This memo covers 12 films with (001) faces. Their ionisation energy and minimum direct gap were calculated with VASP 6.6.1 using r2SCAN, and the results are tabulated below.

| crystal | crystal structure | film | ionisation energy (eV) | minimum direct gap (eV) |
|---|---|---|---|---|
| ThGeO4(001) | I4_1/a | 5.7 Å | 6.910 | 4.401 |
| Al4GeO8(001) | C2/m | 7.6 Å | 6.869 | 2.543 |
| ZrTiO4(001) | P2_1 | 10.2 Å | 4.218 | 3.007 |
| YAsO4(001) | I4_1/a | 8.4 Å | 7.702 | 4.573 |
| ZnSi2SnO6(001) | C2/c | 5.1 Å | 7.057 | 4.530 |
| Cs2Se(001) | Pnma | 10.7 Å | 2.805 | 2.075 |
| ScAlN2(001) | – | 8 Å, Sc at the surface | 2.392 | 0.744 |
| MgTi2O5(001) | Cmcm | 10.0 Å | 6.346 | 3.057 |
| MoO2(001) | Fd-3m | 8.1 Å | 4.401 | 0.262 |
| PbTe(001) | rock salt | 16.1 Å | 4.757 | 1.172 |
| CsClO4(001) | F-43m | 4.0 Å | 7.224 | 6.413 |
| NaReO4(001) | I4_1/a | 5.8 Å | 8.377 | 4.063 |

NaReO4(001) shows the highest ionisation energy in the table, at 8.377 eV, whilst ScAlN2(001) shows the lowest, at 2.392 eV. There is a general tendency for the ionisation energy to be higher where the minimum direct gap is larger. This does not hold for every pair. ZrTiO4(001) has the larger minimum direct gap (3.007 eV against 1.172 eV for PbTe(001)), yet its ionisation energy is lower: 4.218 eV against 4.757 eV. Splitting the table, the 9 crystals that contain oxygen give a mean ionisation energy of 6.567 eV and the others 3.318 eV.